Crystals of space group P3m1: calculated product of resistivity and mean free path, c-axis Drude plasma energy and mean nearest-neighbour distance

In this example we computed the product of resistivity and mean free path, c-axis Drude plasma energy and mean nearest-neighbour distance of 10 crystals of space group P3m1. Every calculation used PBE and was run in VASP.

```
crystal,resistivity × mean free path (×10⁻¹⁶ Ω m²),c-axis Drude plasma energy (eV),mean nearest-neighbour distance (Å)
In3CoCu,17.1,3.175,2.6577
Ga3CoCu,15.9,3.504,2.4454
Al3CoCu,15.6,3.763,2.4339
CoCuSnBi,11.5,3.307,2.5914
NiAuSnSb,11.5,4.642,2.6700
AlCuPt,8.4,7.458,2.5710
Fe2CoNi,8.3,4.882,2.4989
CuAgIrRu,7.5,4.798,2.6603
RuMo,7.2,4.547,2.6895
CoNiRu2,6.2,5.615,2.5280
```

Next we compared the c-axis Drude plasma energy with the product of resistivity and mean free path. Crystals with a higher c-axis Drude plasma energy mostly had a smaller product of resistivity and mean free path, though not in every case. Not all crystals followed this. Compared with RuMo, AlCuPt had a higher c-axis Drude plasma energy, 7.458 eV against 4.547 eV, and still a larger product of resistivity and mean free path, 8.4 ×10⁻¹⁶ Ω m² against 7.2 ×10⁻¹⁶ Ω m². The mean c-axis Drude plasma energy was 4.041 eV for the 6 crystals that contain cobalt and 5.361 eV for all the others. The highest c-axis Drude plasma energy in the table belonged to AlCuPt, with 7.458 eV, and the lowest to In3CoCu, with 3.175 eV. The c-axis Drude plasma energy decreased steadily along the series Al3CoCu 3.763 eV, Ga3CoCu 3.504 eV, In3CoCu 3.175 eV, where one element went down its group of the periodic table.